Below are density and mean nearest-neighbour distance of 15 crystals that contain nickel. The values come from PET-OMAD-S calculations run in UPET. The mass column is derived from the formula alone.

```
crystal	density (g/cm³)	mean nearest-neighbour distance (Å)	mean atomic mass (u)
Rb2NiF6 (Fm-3m)	3.8	2.057	38.2
Al4NiRh3 (Im-3m)	7.7	2.555	59.4
NiH (rock salt)	8.0	1.835	29.9
Ni4CuAgSn2 (P4/mmm)	9.9	2.571	80.5
Zr3HfNi4Sn4 (P-43m)	8.7	2.622	96.8
Al3NiPtRh (P4mm)	9.3	2.544	72.9
AlNi (Pmmn)	6.0	2.460	42.8
Ni3Se4 (C2/m)	7.3	2.384	70.3
CoNi2AuSi4 (Pm)	7.9	2.294	60.7
Ni6Pt2Si7Ge (Pm)	8.2	2.307	63.2
Ni8WMo (P4/m)	11.0	2.504	74.9
Ba2Ni5Ge4 (C2/m)	7.0	2.486	78.1
BaNiS3 (P6_3/mmc)	4.8	2.458	58.4
MnFeNi (P3m1)	9.2	2.374	56.5
Co3NiSi8 (Cmmm)	5.1	2.293	38.3
```

A higher mean atomic mass generally goes with a larger mean nearest-neighbour distance, though not in every case. Compare CoNi2AuSi4 and AlNi: mean atomic mass is 60.7 u and 42.8 u, mean nearest-neighbour distance is 2.294 Å and 2.460 Å. So CoNi2AuSi4 has the higher mean atomic mass but the smaller mean nearest-neighbour distance.

Likewise, Ni3Se4 does not follow the tendency when set against Al4NiRh3. Its mean atomic mass is higher (70.3 u compared with 59.4 u), and still its mean nearest-neighbour distance is smaller (2.384 Å compared with 2.555 Å). The largest mean nearest-neighbour distance in the table belongs to Zr3HfNi4Sn4 (2.622 Å), the smallest to NiH (1.835 Å).